## Computed formation energy, mean nearest-neighbour distance and density for a set of crystals of space group I-4m2

The table lists the formation energy, mean nearest-neighbour distance and density of 12 crystals of space group I-4m2, calculated with SevenNet-0 in SevenNet 0.13.0. Mean atomic mass: computed from the formula, independent of the calculations.

```
crystal	mean atomic mass (u)	formation energy (eV/atom)	mean nearest-neighbour distance (Å)	density (g/cm³)
InGeSbTe4	117.09	-0.119	3.0094	6.1
InAgAu2	154.16	-0.138	2.9656	13.5
PbBi2Te4	162.22	-0.217	3.1426	7.1
Al3As2P	43.63	-0.543	2.4340	3.2
BaMnIrAs2	106.87	-0.631	2.6560	8.1
Y2CuPSe2	71.71	-1.030	2.6205	4.1
CsRbSnBr2Cl4	70.97	-1.518	2.8100	3.4
Sc3Si2N3O4	24.75	-2.101	1.9273	4.2
TaNbB2O8	35.29	-2.618	1.5783	6.4
ErAlP2O8	32.02	-2.693	1.6603	4.9
ZrHfTi2O8	41.12	-3.187	1.8673	5.4
Hf2TiSiO8	46.74	-3.220	1.7940	6.7
```

The table shows a broad positive relation between mean nearest-neighbour distance and formation energy: a larger mean nearest-neighbour distance usually accompanies a higher formation energy. The trend does not hold for CsRbSnBr2Cl4 relative to Al3As2P: mean nearest-neighbour distance 2.8100 Å against 2.4340 Å, formation energy −1.518 eV/atom against −0.543 eV/atom. The crystal with the larger mean nearest-neighbour distance thus has the lower formation energy. The 5 crystals that contain oxygen have a mean formation energy of −2.764 eV/atom, the remaining ones −0.599 eV/atom. The formation energy is highest for InGeSbTe4 and lowest for Hf2TiSiO8, at −0.119 eV/atom and −3.220 eV/atom respectively.

These results do not establish that every crystal listed can be made. Some of the crystals exist only on paper.